Using the unnamed code and PBE+D3(BJ), the mean nearest-neighbour distance and band gap were calculated for 9 crystals that contain barium, as listed in the table below. The mean atomic mass in the table is not a calculated result. It follows directly from the formula.

<table>
<tr><th>crystal</th><th>structure</th><th>mean nearest-neighbour distance (Å)</th><th>mean atomic mass (u)</th><th>band gap (eV)</th></tr>
<tr><td>Ba2NbAlO6</td><td>Fm-3m</td><td>2.146</td><td>49</td><td>3.1</td></tr>
<tr><td>BaO</td><td>P4/nmm</td><td>2.574</td><td>77</td><td>3.5</td></tr>
<tr><td>BaZrTe6</td><td>Amm2</td><td>3.085</td><td>124</td><td>0.0</td></tr>
<tr><td>Ba2LaNbO6</td><td>C2/m</td><td>2.180</td><td>60</td><td>3.2</td></tr>
<tr><td>BaSrZrHfO6</td><td>Pmmm</td><td>2.251</td><td>59</td><td>3.5</td></tr>
<tr><td>BaSe2</td><td>I4/mmm</td><td>2.723</td><td>98</td><td>1.0</td></tr>
<tr><td>BaSnF4</td><td>P4/nmm</td><td>2.343</td><td>55</td><td>3.6</td></tr>
<tr><td>Ba2ScNbO6</td><td>Fm-3m</td><td>2.196</td><td>51</td><td>2.8</td></tr>
<tr><td>Ba2ZrHfO6</td><td>P4/mmm</td><td>2.267</td><td>64</td><td>3.4</td></tr>
</table>

A larger mean nearest-neighbour distance tends to come with a higher mean atomic mass in this table. BaSnF4 and Ba2LaNbO6 go against this: BaSnF4 has a mean nearest-neighbour distance of 2.343 Å and Ba2LaNbO6 one of 2.180 Å, but the mean atomic mass is 55 u for BaSnF4 and 60 u for Ba2LaNbO6, so that of BaSnF4 is lower. Of all the crystals listed, BaZrTe6 comes out with the largest mean nearest-neighbour distance (3.085 Å), while Ba2NbAlO6 has the smallest (2.146 Å).